Fermi velocity and density of states near the Fermi level calculated for crystals that contain cobalt

We calculated the Fermi velocity and density of states near the Fermi level of 16 crystals that contain cobalt with WC, using Quantum ESPRESSO, and collect the results in the table below. The structures entering the calculations were taken from an earlier relaxation with PBEsol. The column for the mean atomic mass contains values derived from the chemical formulae, not from the calculations.

| crystal | structure | mean Fermi velocity (×10⁵ m/s) | mean atomic mass (u) | DOS within 0.2 eV of the Fermi level (states/eV per atom) |
|---|---|---|---|---|
| CoCu2 | fluorite | 1.557 | 62.0 | 1.78 |
| CoNi2 | fluorite | 1.512 | 58.8 | 1.72 |
| CoNi3 | P4/mmm | 1.903 | 58.8 | 1.51 |
| Co2NiPd | P4/mmm | 2.823 | 70.7 | 1.29 |
| Co2CuMo | P4/mmm | 2.589 | 69.3 | 1.11 |
| FeCo | R-3m | 2.914 | 57.4 | 1.10 |
| FeCo2Ni | P-6m2 | 2.600 | 58.1 | 1.09 |
| CoCu | Cmmm | 3.361 | 61.2 | 0.97 |
| MnCoNiPd | P4mm | 2.600 | 69.7 | 0.95 |
| Fe2CoPt | Cmmm | 3.164 | 91.4 | 0.89 |
| Co2NiCu | P-6m2 | 3.347 | 60.0 | 0.87 |
| TaAlCoRu | P4mm | 3.270 | 92.0 | 0.57 |
| CoPtSi | half-Heusler | 5.940 | 94.0 | 0.49 |
| CoRuSi2 | P4/mmm | 3.935 | 54.0 | 0.45 |
| NbCo2Cu | P4/mmm | 4.068 | 68.6 | 0.20 |
| TaCo2Cu | P4/mmm | 4.205 | 90.6 | 0.16 |

A higher density of states near the Fermi level is, for most of the crystals, accompanied by a lower Fermi velocity. This trend is not without exceptions. FeCo has a higher density of states near the Fermi level than MnCoNiPd (1.10 states/eV per atom against 0.95 states/eV per atom), yet its Fermi velocity is higher (2.914 ×10⁵ m/s against 2.600 ×10⁵ m/s). Averaged over the 6 crystals that contain nickel, the density of states near the Fermi level is 1.24 states/eV per atom, against 0.77 states/eV per atom for the others.